For 15 films that contain oxygen, the surface energy and mean nearest-neighbour distance were obtained from PET-OMat-S+D3(BJ) calculations carried out with UPET, and the results are collected in the following table.

| crystal | crystal structure | film | surface energy (J/m²) | mean nearest-neighbour distance (Å) |
|---|---|---|---|---|
| MgO(001) | rock salt | 8.4 Å | 1.4 | 2.1044 |
| Ag4WO4(110) | I4/mmm | 9.9 Å | 0.7 | 2.0992 |
| CdSnO3(11-20) | R-3 | 5.5 Å | 1.2 | 2.0717 |
| ZrO2(100) | P4_2/nmc | 7.1 Å | 1.3 | 2.0251 |
| HfTiO4(100) | Pmma | 5.8 Å | 1.1 | 1.9150 |
| Li2TiO3(010) | C2/c | 4.3 Å | 2.7 | 1.9078 |
| TiO2(101) | I4_1/amd | 14.0 Å | 0.8 | 1.8784 |
| ZrGeO4(001) | I4_1/a | 13.2 Å | 1.2 | 1.8454 |
| Cu2O(111) | Pn-3m | 10.0 Å | 1.2 | 1.8359 |
| Al2O3(0001) | R-3c | 8.7 Å | 2.0 | 1.7989 |
| VCrO4(110) | Cmcm | 13.8 Å | 1.9 | 1.7705 |
| V2O5(010) | Pmmn | 11.5 Å | 0.9 | 1.7232 |
| Sc2Si2O7(110) | C2/m | 5.1 Å | 1.2 | 1.7139 |
| LuPO4(110) | I4_1/amd | 4.8 Å | 1.2 | 1.6631 |
| Ag2CO3(001) | P2_1/m | 14.8 Å | 0.6 | 1.5834 |

The surface energy is highest for Li2TiO3(010), with 2.7 J/m², and lowest for Ag2CO3(001), with 0.6 J/m². In these data the surface energy shows no consistent dependence on the mean nearest-neighbour distance.